We begin with a table of 9 crystals of space group P-42m, giving the elastic constant C44, lattice parameter a and minimum optical phonon frequency of each as calculated with PET-MAD-S 1.6 in the program UPET 0.3.1.

```
crystal     C44 (GPa)  a (Å)  min. optical phonon at Γ (cm⁻¹)
ScAl5Ga2N8      149.4   4.46                            172.1
YAlGa2N4         93.7   4.69                            179.3
YAl2GaN4         92.7   4.60                            182.8
Si14GeSn         62.5   5.53                             90.3
Si14GePb         60.3   5.54                             71.3
Ga4Sb2AsP        46.8   5.83                             65.7
In4As2PN         37.4   5.76                             62.3
TaNbCu6Te8       17.6   5.96                             32.5
Cu2AuAsTe4       10.2   6.09                             38.7
```

Crystals with a larger lattice parameter a tend, on the whole, to have a lower minimum optical phonon frequency. Compare YAlGa2N4 with ScAl5Ga2N8. The lattice parameter a of YAlGa2N4 is larger (4.69 Å against 4.46 Å), while its minimum optical phonon frequency is higher (179.3 cm⁻¹ against 172.1 cm⁻¹). Splitting the table, the mean minimum optical phonon frequency is 178.1 cm⁻¹ for the 3 crystals that contain aluminium and 60.1 cm⁻¹ for the remaining ones.